The table below lists the c-axis product of resistivity and mean free path and mean nearest-neighbour distance of 7 crystals of three elements, all calculated with PBEsol in VASP.

```
crystal	c-axis product of resistivity and mean free path (×10⁻¹⁶ Ω m²)	mean nearest-neighbour distance (Å)
Al2NiPt (P4/mmm)	8.57	2.5345
NiCuSn (I4mm)	9.79	2.5916
In4AgAu (P4/mmm)	11.19	2.8342
WSiGe2 (P-4m2)	13.41	2.4150
AlCo2Si2 (P-3m1)	20.86	2.2717
TiTaN (P4/nmm)	23.07	2.0868
VMoN2 (P-6m2)	110.00	2.0915
```

No crystal in the table exceeds VMoN2 in c-axis product of resistivity and mean free path, which reaches 110.00 ×10⁻¹⁶ Ω m² there, and none falls below Al2NiPt, at 8.57 ×10⁻¹⁶ Ω m². On the whole, crystals with a larger c-axis product of resistivity and mean free path have a smaller mean nearest-neighbour distance, though there are exceptions. In4AgAu does not fit this tendency: its c-axis product of resistivity and mean free path is larger than that of Al2NiPt (11.19 ×10⁻¹⁶ Ω m² against 8.57 ×10⁻¹⁶ Ω m²), yet its mean nearest-neighbour distance is larger (2.8342 Å against 2.5345 Å).